**Calculated elastic constant C44 and longitudinal speed of sound for crystals that contain sodium**

For 18 crystals that contain sodium, the elastic constant C44 and longitudinal speed of sound were calculated at the LDA level using SIESTA. The results are collected in the following table.

<table>
<tr><th>crystal</th><th>C44 (GPa)</th><th>longitudinal speed of sound (km/s)</th></tr>
<tr><td>CsNa2Sb (Heusler)</td><td>8</td><td>3.0</td></tr>
<tr><td>CsNa2Bi (Heusler)</td><td>9</td><td>2.6</td></tr>
<tr><td>NaAuSe (P6_3/mmc)</td><td>11</td><td>3.0</td></tr>
<tr><td>NaGe2 (CdI2 type)</td><td>11</td><td>3.8</td></tr>
<tr><td>Na3As (P6_3/mmc)</td><td>12</td><td>4.4</td></tr>
<tr><td>Na3P (P6_3/mmc)</td><td>13</td><td>5.3</td></tr>
<tr><td>NaLiBr2 (P4/mmm)</td><td>13</td><td>3.8</td></tr>
<tr><td>NaLi5Bi2 (P3m1)</td><td>14</td><td>3.4</td></tr>
<tr><td>NaLi5P2 (P3m1)</td><td>24</td><td>7.1</td></tr>
<tr><td>NaLi2Pb (Heusler)</td><td>29</td><td>3.2</td></tr>
<tr><td>NaCuS (P4/nmm)</td><td>32</td><td>5.2</td></tr>
<tr><td>NaAg2 (cubic Laves)</td><td>40</td><td>4.0</td></tr>
<tr><td>NaAu2 (cubic Laves)</td><td>45</td><td>3.5</td></tr>
<tr><td>NaCu2 (cubic Laves)</td><td>50</td><td>5.0</td></tr>
<tr><td>NaBiO3 (R3c)</td><td>62</td><td>5.0</td></tr>
<tr><td>NaLiTaNbO6 (R3)</td><td>74</td><td>6.3</td></tr>
<tr><td>NaTaO3 (cubic perovskite)</td><td>83</td><td>7.4</td></tr>
<tr><td>NaTaO2 (P6_3/mmc)</td><td>98</td><td>6.1</td></tr>
</table>

A higher longitudinal speed of sound mostly goes with a higher elastic constant C44 in this table. The trend does not hold for every pair. Na3P has the higher longitudinal speed of sound (5.3 km/s against 3.5 km/s), yet its elastic constant C44 is lower than that of NaAu2 (13 GPa against 45 GPa). The tendency fails for NaLi5P2 and NaBiO3 too. Although the longitudinal speed of sound of NaLi5P2, 7.1 km/s, is higher than that of NaBiO3, 5.0 km/s, the elastic constant C44 of NaLi5P2, 24 GPa, is lower than that of NaBiO3, 62 GPa. For the 3 entries that contain tantalum, the elastic constant C44 averages 85 GPa. For all other entries it averages 25 GPa.